The following values are calculated, not measured: formation energy, mean nearest-neighbour distance and density of states near the Fermi level for 7 crystals of space group I4/mmm, obtained with PBE in Quantum ESPRESSO.

| crystal | formation energy (eV/atom) | mean nearest-neighbour distance (Å) | DOS within 0.2 eV of the Fermi level (states/eV per atom) |
|---|---|---|---|
| AgW4 | 0.46 | 2.72 | 0.9 |
| LiAu2Sb2 | -0.08 | 2.95 | 0.3 |
| Cr2Al | -0.09 | 2.46 | 0.9 |
| Pt3W | -0.25 | 2.77 | 0.7 |
| ZrV2N3 | -1.16 | 2.03 | 0.7 |
| ZrHf2CN2 | -1.52 | 2.28 | 0.3 |
| ZrTi2N3 | -1.69 | 2.10 | 0.4 |

The formation energy ranges from -1.69 eV/atom for ZrTi2N3 to 0.46 eV/atom for AgW4. There is a general tendency for the mean nearest-neighbour distance to be larger in crystals whose formation energy is higher, with some departures.

Compare AgW4 with LiAu2Sb2. The formation energy is 0.46 eV/atom for AgW4 and -0.08 eV/atom for LiAu2Sb2, so it is higher for AgW4, yet the mean nearest-neighbour distance of AgW4, 2.72 Å, is smaller than the 2.95 Å of LiAu2Sb2. The 3 crystals that contain zirconium have a mean formation energy of -1.46 eV/atom, against 0.01 eV/atom for the others.